SevenNet calculations with SevenNet-0+D3(BJ) gave the Poisson's ratio and mean nearest-neighbour distance of the 8 crystals that contain nitrogen in the table.

```
crystal        structure  Poisson's ratio  mean nearest-neighbour distance (Å)
HfSi5N8            F-43m           0.3515                               1.8607
GaInN2              P3m1           0.3187                               2.0038
AlN             wurtzite           0.2825                               1.8876
YScN2             P4/mmm           0.2783                               2.3499
CuSiH12N2O6          P-1           0.2719                               1.0883
HfTiN2Cl2           Pmm2           0.2422                               2.2022
Hf2Ti2BrN4Cl3         Pm           0.2397                               2.1952
Ge4SN4O               Cm           0.2060                               1.8535
```

Here the Poisson's ratio gives no clear indication of the mean nearest-neighbour distance. The Poisson's ratio is highest for HfSi5N8 (0.3515) and lowest for Ge4SN4O (0.2060).